# Crystals that contain cadmium: effective hole mass, band gap and formation energy

We calculated the effective hole mass, band gap and formation energy of 17 crystals that contain cadmium. The method was PBEsol. The calculations ran in GPAW. Unlike the other values, the mean atomic mass is fixed by the formula.

```
crystal       structure  hole mass (mₑ)  band gap (eV)  mean atomic mass (u)  formation energy (eV/atom)
ZnCdSe2O6        P2_1/c            2.38          3.299                    43                      -1.053
Ta2CdO6        P4_2/mnm            1.98          2.728                    63                      -2.498
Mg2CdO3            Immm            1.18          1.675                    35                      -2.131
Rb2CdI4          I4/mmm            1.38          1.627                   113                      -1.255
NaAlCd2Te4        I-42m            0.29          1.171                    98                      -0.482
GaCd2AgS4         I-42m            0.35          0.845                    66                      -0.580
Zn6CdHgS8          P3m1            0.46          0.836                    60                      -0.705
K2CdPbCl6        P4/mmm            0.22          0.806                    61                      -1.441
Zn2Cd2TeSeS2    P-42_1m            0.22          0.779                    78                      -0.576
ZnCd4Se3S2         Imm2            0.21          0.700                    82                      -0.615
MnCrCdO4           C2/c            2.12          0.576                    40                      -1.600
Zn8Cd2TeSeS8         Pm            0.31          0.562                    61                      -0.693
AlCd2AuTe4        I-42m            0.13          0.425                   120                      -0.309
SrCdBiF          P4/nmm            0.35          0.424                   107                      -1.693
Cd4TeS3              Cm            0.22          0.363                    84                      -0.543
Cd7HgSe8             Cm            0.12          0.325                   101                      -0.519
ZnCdHg2S4          P3m1            0.13          0.303                    88                      -0.448
```

ZnCdSe2O6 has the largest effective hole mass, with 2.38 mₑ. Cd7HgSe8 has the smallest, with 0.12 mₑ. As a rule, a higher formation energy goes with a smaller effective hole mass in this table. Compare GaCd2AgS4 with K2CdPbCl6. GaCd2AgS4 has a formation energy of -0.580 eV/atom, K2CdPbCl6 one of -1.441 eV/atom. Still, GaCd2AgS4 has a larger effective hole mass, with 0.35 mₑ against 0.22 mₑ. Take the 4 crystals that contain oxygen. Their effective hole masses average 1.92 mₑ. The remaining crystals average 0.34 mₑ.